**Films with (11-20) faces that contain sulfur compared by ionisation energy and minimum direct gap**

This table holds calculated values of ionisation energy and minimum direct gap for 11 films with (11-20) faces that contain sulfur. The calculations used PBE and were run in VASP.

| crystal | crystal structure | film | ionisation energy (eV) | minimum direct gap (eV) |
|---|---|---|---|---|
| GeSnTeS(11-20) | R3m | 8.3 Å | 4.793 | 1.0 |
| Pb5SeS4(11-20) | R-3m | 4.3 Å | 4.805 | 1.7 |
| GaCuS2(11-20) | P3m1 | 3.8 Å | 5.462 | 1.9 |
| Zn4CdTeS4(11-20) | R3m | 8.0 Å | 5.561 | 1.7 |
| Cd3TeSeS(11-20) | P3m1 | 6.6 Å | 5.588 | 1.5 |
| Zn3TeSeS(11-20) | P3m1 | 6.1 Å | 5.616 | 1.9 |
| NaLiAl2S4(11-20) | P3m1 | 5.8 Å | 5.811 | 1.9 |
| Cd5SeS4(11-20) | R3m | 8.5 Å | 5.941 | 1.6 |
| Zn2Cd2HgS5(11-20) | R3m | 4.1 Å | 5.978 | 2.0 |
| ZnS(11-20) | wurtzite | 7.7 Å | 6.217 | 2.7 |
| Mg5Se2S3(11-20) | R3m | 8.2 Å | 6.295 | 3.0 |

Crystals with a larger minimum direct gap mostly have a higher ionisation energy as well. An exception appears between GaCuS2(11-20) (minimum direct gap 1.9 eV, ionisation energy 5.462 eV) and Cd5SeS4(11-20) (minimum direct gap 1.6 eV, ionisation energy 5.941 eV). The minimum direct gap is larger for GaCuS2(11-20), but its ionisation energy is lower. The ionisation energy is highest for Mg5Se2S3(11-20) at 6.295 eV and lowest for GeSnTeS(11-20) at 4.793 eV.